# Calculated formation energy and bulk modulus across crystals that contain nitrogen

For 20 crystals that contain nitrogen, we calculated formation energy and bulk modulus with SevenNet-0 as implemented in SevenNet, and the results are collected below. The formula alone gives the mean atomic mass, so that column does not depend on the calculations.

```
crystal     structure  formation energy (eV/atom)  mean atomic mass (u)  bulk modulus (GPa)
HfNbN2          P-3m1                     -1.3995                 74.85               298.4
AlGa3In4N8         Pm                     -0.2777                 50.47               149.9
HfTiN2          P-3m1                     -1.7106                 63.59               279.3
Li16Sb2N8O        R-3                     -0.5995                 17.87                73.3
HfTiMo2N4        Pmm2                     -0.9565                 59.29               290.0
Al3AsN2          P3m1                     -0.8252                 30.65               121.0
ZrHf2NbN4        P2/m                     -1.5845                 74.64               282.5
NaN3             R-3m                     -0.1758                 16.25                27.4
TiNb3N4         P-6m2                     -1.1345                 47.83               317.9
Y3InN4           R-3m                     -1.2265                 54.70               140.0
YSc2In2N5        Immm                     -1.0369                 47.85               175.0
HfVW2N2          P4mm                     -0.6990                104.19               296.5
ZrHfNbN3         P3m1                     -1.4948                 67.44               289.9
Hf2MoCN2        P-3m1                     -1.0341                 82.16               289.4
Sc2AlGaN4          Cm                     -1.2689                 30.33               214.2
Ti4CN2         I4/mmm                     -1.4341                 33.07               262.3
Sc4InN5          Immm                     -1.5204                 36.47               189.1
Hf3Ta2WN6         P-6                     -1.0828                 97.10               251.9
Nb4CN3          P-3m1                     -0.8236                 53.21               284.7
ScAl2GaN4        P3m1                     -1.2286                 28.08               177.0
```

There is a clear tendency in the table for a higher mean atomic mass to come with a higher bulk modulus. The tendency does not hold for Hf3Ta2WN6 compared with TiNb3N4. Although the mean atomic mass of Hf3Ta2WN6 is higher, at 97.10 u against 47.83 u, its bulk modulus of 251.9 GPa is lower than the 317.9 GPa of TiNb3N4. With mean atomic masses of 47.83 u and 47.85 u, TiNb3N4 and YSc2In2N5 are almost alike in this respect, yet their bulk moduli differ clearly (317.9 GPa and 175.0 GPa). Taking the 8 crystals that contain hafnium on their own gives a mean bulk modulus of 284.7 GPa, against 177.7 GPa for the others.